# Calculated density and mean nearest-neighbour distance of crystals of space group F-43m

Calculations with PET-OMat-S in UPET provided the density and mean nearest-neighbour distance of the 10 crystals of space group F-43m in the table. Mean atomic masses were computed from the formula of each crystal and are not results of the calculations.

| crystal | density (g/cm³) | mean atomic mass (u) | mean nearest-neighbour distance (Å) |
|---|---|---|---|
| AlCoNiIr | 11.197 | 84.21 | 2.53 |
| Cr4AlCuSe8 | 5.301 | 66.45 | 2.45 |
| Mg4SiGeO8 | 3.851 | 23.28 | 1.83 |
| Li5SbO | 2.438 | 24.64 | 2.13 |
| ZnCo4CuS8 | 4.726 | 44.37 | 2.26 |
| Li5PO | 1.315 | 11.67 | 2.07 |
| CsKLiLaCl6 | 2.837 | 53.06 | 2.86 |
| Na4WMoO8 | 4.205 | 35.70 | 1.98 |
| InNiCuSn | 8.233 | 88.94 | 2.86 |
| Li5AsO | 1.930 | 17.95 | 2.09 |

In the series Li5PO 2.07 Å, Li5AsO 2.09 Å, Li5SbO 2.13 Å, one element is replaced by the next member down its group, and the mean nearest-neighbour distance increases at each step. A higher mean atomic mass is mostly accompanied by a larger mean nearest-neighbour distance in this table. Compared with Li5PO, Mg4SiGeO8 has a higher mean atomic mass (23.28 u against 11.67 u) and nevertheless a smaller mean nearest-neighbour distance (1.83 Å against 2.07 Å).